Point defects in crystals that contain phosphorus: distance to the site's neighbours, change in volume per atom and density of states near the Fermi level

The distance to the site's neighbours, change in volume per atom and density of states near the Fermi level below are computed values. We got them with PBEsol in the unnamed code, for 19 point defects in crystals that contain phosphorus.

<table>
<tr><th>crystal</th><th>crystal structure</th><th>defect</th><th>mean distance to neighbours (Å)</th><th>change in volume (%)</th><th>DOS within 0.4 eV of the Fermi level (states/eV per atom)</th></tr>
<tr><td>CaCuP</td><td>P6_3/mmc</td><td>Hg-doped, cell of 24 atoms</td><td>2.476</td><td>3.2</td><td>0.30</td></tr>
<tr><td>GaPt5P</td><td>P4/mmm</td><td>Pb-doped, cell of 28 atoms</td><td>2.868</td><td>2.1</td><td>0.25</td></tr>
<tr><td>Mo3P2C</td><td>R32</td><td>16.7% Ta</td><td>2.403</td><td>1.6</td><td>0.38</td></tr>
<tr><td>MoP</td><td>WC type</td><td>Na-doped, cell of 36 atoms</td><td>2.526</td><td>1.3</td><td>0.39</td></tr>
<tr><td>Ga3SbAsP</td><td>P3m1</td><td>25% Te</td><td>2.689</td><td>1.2</td><td>0.15</td></tr>
<tr><td>Th3YP8</td><td>Pm</td><td>Se-doped, cell of 24 atoms</td><td>2.981</td><td>1.2</td><td>0.25</td></tr>
<tr><td>Sn3P2N2</td><td>P2_1/m</td><td>S-doped, cell of 28 atoms</td><td>2.774</td><td>1.2</td><td>0.13</td></tr>
<tr><td>MnPt5P</td><td>P4/mmm</td><td>Au-doped, cell of 28 atoms</td><td>2.550</td><td>0.6</td><td>0.40</td></tr>
<tr><td>AlP</td><td>NiAs type</td><td>Si-doped, cell of 48 atoms</td><td>2.563</td><td>0.5</td><td>0.22</td></tr>
<tr><td>MoP2</td><td>Cmc2_1</td><td>Ti-doped, cell of 36 atoms</td><td>2.486</td><td>0.4</td><td>0.23</td></tr>
<tr><td>TaNb3PN3</td><td>Pm</td><td>C-doped, cell of 32 atoms</td><td>2.307</td><td>0.3</td><td>0.26</td></tr>
<tr><td>MgPt5P</td><td>P4/mmm</td><td>S-doped, cell of 28 atoms</td><td>2.438</td><td>0.2</td><td>0.38</td></tr>
<tr><td>SrPt3P</td><td>P4/nmm</td><td>La-doped, cell of 30 atoms</td><td>3.236</td><td>0.2</td><td>0.42</td></tr>
<tr><td>Al4PN3</td><td>P3m1</td><td>S-doped, cell of 32 atoms</td><td>2.294</td><td>-0.1</td><td>0.12</td></tr>
<tr><td>Ta2NbP3</td><td>Amm2</td><td>Ti-doped, cell of 30 atoms</td><td>2.499</td><td>-0.1</td><td>0.29</td></tr>
<tr><td>Hf4BiAsP2</td><td>P-6m2</td><td>Ta-doped, cell of 32 atoms</td><td>2.463</td><td>-0.6</td><td>0.25</td></tr>
<tr><td>SrHfP2</td><td>R-3m</td><td>Eu-doped, cell of 28 atoms</td><td>2.914</td><td>-1.0</td><td>0.34</td></tr>
<tr><td>HfP</td><td>P6_3/mmc</td><td>C-doped, cell of 32 atoms</td><td>2.341</td><td>-1.8</td><td>0.25</td></tr>
<tr><td>In3Sb2P</td><td>P3m1</td><td>12.5% Ge</td><td>2.605</td><td>-1.9</td><td>0.14</td></tr>
</table>

Compare the change in volume per atom with the distance to the site's neighbours. There's no clear pattern in this table. Which crystal has the largest change in volume per atom? That's Hg-doped CaCuP, at 3.2 %. The smallest belongs to In3Sb2P with 12.5% Ge, at -1.9 %. Split the table. The 3 crystals that contain hafnium have a mean change in volume per atom of -1.1 %. The others have 0.7 %.